For this comparison I took 13 films with (110) faces and calculated their work function and density of states near the Fermi level with WC, using SIESTA 5.4.2. All structures were first relaxed with PBE, and the calculations start from those.

```
crystal	crystal structure	film	work function (eV)	DOS within 0.2 eV of the Fermi level (states/eV per atom)
Lu2Ti3H10(110)	–	8 Å, Lu at the surface	1.348	0.5
TiH2(110)	–	8 Å, Ti at the surface	2.805	0.5
Li2LuMg(110)	Heusler	12.5 Å	2.840	1.0
TiN(110)	rock salt	7.5 Å	2.897	0.5
TiNbCN(110)	P4/mmm	8.8 Å	3.342	0.4
ScTaCo2(110)	P4/mmm	6.5 Å	3.564	0.8
HfTaSi(110)	Fmmm	8.9 Å	3.651	0.8
ScInCu2(110)	Heusler	9.1 Å	3.841	0.6
ZnFeNiSn(110)	P4mm	4.3 Å	4.244	0.8
WMo(110)	P4/mmm	4.5 Å	4.368	0.9
Al5Ni3Cu2(110)	P4/mmm	6.2 Å	4.613	0.5
HfReTe2S2(110)	Imm2	15.8 Å	4.654	0.3
Co2PdPt(110)	Pmmm	6.5 Å	5.148	1.2
```

The densities of states near the Fermi level range from 0.3 states/eV per atom for HfReTe2S2(110) up to 1.2 states/eV per atom for Co2PdPt(110). I looked for a link between the density of states near the Fermi level and the work function in these crystals and did not find a clear one. The 4 crystals that contain titanium have a mean density of states near the Fermi level of 0.5 states/eV per atom, the others one of 0.8 states/eV per atom.